### Table of outward shift of the neighbours, defect formation energy and maximum gap near the Fermi level for sulfur vacancies in crystals that contain sulfur

This entry lists 6 sulfur vacancies in crystals that contain sulfur together with their outward shift of the neighbours, defect formation energy and maximum gap near the Fermi level, which I obtained from PBEsol calculations in VASP 6.6.1.

| crystal | crystal structure | defect | mean outward shift of neighbours (Å) | defect formation energy (eV) | max. gap near the Fermi level (eV) |
|---|---|---|---|---|---|
| ZnHgS2 | Cm | S vacancy (next to 3 Hg and 1 Zn), +0.5% biaxial strain in the (10-10) plane, cell of 31 atoms | -0.3 | 0.80 | 1.4 |
| Ag3AsS3 | R3c | S vacancy, cell of 27 atoms | -0.5 | 1.42 | 0.8 |
| Pt2SnSe3S3 | – | S vacancy (site 3 of 3), sheet, cell of 26 atoms | 0.0 | 2.17 | 0.5 |
| CdZnS2 | P-4m2 | S vacancy, cell of 31 atoms | -0.1 | 2.73 | 1.7 |
| MgZn3Se2S2 | Amm2 | S vacancy, cell of 31 atoms | -0.2 | 3.70 | 1.8 |
| Na3TaS4 | P-43m | S vacancy, cell of 31 atoms | 0.3 | 3.71 | 1.8 |

Averaged over the 3 crystals that contain zinc, the maximum gap near the Fermi level is 1.6 eV. For the rest it is 1.0 eV. On the whole, the maximum gap near the Fermi level is larger where the defect formation energy is higher. The S vacancy in Pt2SnSe3S3 does not fit this: its defect formation energy is higher than that of the S vacancy in ZnHgS2 (2.17 eV against 0.80 eV), yet its maximum gap near the Fermi level is smaller (0.5 eV against 1.4 eV).

The defect energies are for neutral defects, with atoms exchanged with the pure elements.